The table below lists maximum gap near the Fermi level, change in volume per atom and distance to the site's neighbours for 15 point defects in crystals that contain gallium. All values were calculated with PBE in VASP.

```
crystal     crystal structure                                           defect  max. gap near the Fermi level (eV)  change in volume (%)  mean distance to neighbours (Å)
Sc2GaInO6                  R3                       Cd-doped, cell of 40 atoms                                2.74                   2.5                            2.270
Al3GaSb2P2              P-4m2                       Sn-doped, cell of 32 atoms                                0.59                   2.3                            2.632
AlGa4As2P3               Imm2                                           25% Ge                                0.27                   1.9                            2.473
GaAlN2                   R-3m                                          12.5% C                                1.38                   1.8                            2.097
Al2GaN3                  Pmmm                       Sc-doped, cell of 48 atoms                                1.65                   1.6                            2.173
Al3Ga4As7                  Cm                       Ge-doped, cell of 28 atoms                                0.38                   1.2                            2.550
Al3GaO6                    R3                                         8.33% Si                                3.88                   0.9                            1.826
GaAlP2                    R3m                                         14.3% Ge                                1.56                   0.4                            2.428
Ga2CdSe4                   C2  10% Si, +1.5% biaxial strain in the (110) plane                                1.22                   0.4                            2.374
Li2AlGaO4              C222_1                       Si-doped, cell of 32 atoms                                3.75                   0.3                            1.665
Al2GaSb3                 Imm2                       Se-doped, cell of 30 atoms                                0.42                   0.2                            2.652
Al2GaAs3                I-4m2                                          16.7% S                                0.88                  -0.3                            2.483
AlGa5As5P                  Pm                       Zn-doped, cell of 24 atoms                                0.50                  -0.3                            2.453
Al2GaInO6                  R3                       Ti-doped, cell of 40 atoms                                3.27                  -1.0                            2.093
AlGaIn2O6               P-6m2                       Si-doped, cell of 30 atoms                                1.44                  -2.8                            1.868
```

Crystals with a larger maximum gap near the Fermi level mostly have a smaller distance to the site's neighbours. The trend fails for Cd-doped Sc2GaInO6 and Si-doped AlGaIn2O6. Of the two, Cd-doped Sc2GaInO6 has the larger maximum gap near the Fermi level, at 2.74 eV against 1.44 eV. Yet its distance to the site's neighbours of 2.270 Å is larger than the 1.868 Å of Si-doped AlGaIn2O6.